Computed values of density of states near the Fermi level and formation energy for crystals of three elements

Listed below are the density of states near the Fermi level and formation energy of 9 crystals of three elements. None of the values is taken from experiment: each was calculated with r2SCAN, with GPAW 26.7.0 used for the runs.

```
crystal           DOS within 0.2 eV of the Fermi level (states/eV per atom)  formation energy (eV/atom)
Ti3Nb2Cu5 (P3m1)                                                      0.931                        0.17
NbMoS4 (Cmmm)                                                         0.657                       -0.84
PdMoGe (P4/nmm)                                                       0.610                       -0.08
ZrNbIr2 (Amm2)                                                        0.581                       -0.75
YCuAs2 (P4/nmm)                                                       0.228                       -0.95
ZrHfSe4 (R-3m)                                                        0.216                       -1.19
TiWN2 (P3m1)                                                          0.181                       -1.06
GeSn3Pb4 (Cm)                                                         0.163                        0.13
AlBSb2 (R3m)                                                          0.017                        0.23
```

At one end of the range lies AlBSb2, whose formation energy of 0.23 eV/atom is the highest in the table. At the other end lies ZrHfSe4, with -1.19 eV/atom. For the crystals listed here, the formation energy cannot be predicted from the density of states near the Fermi level in any clear way.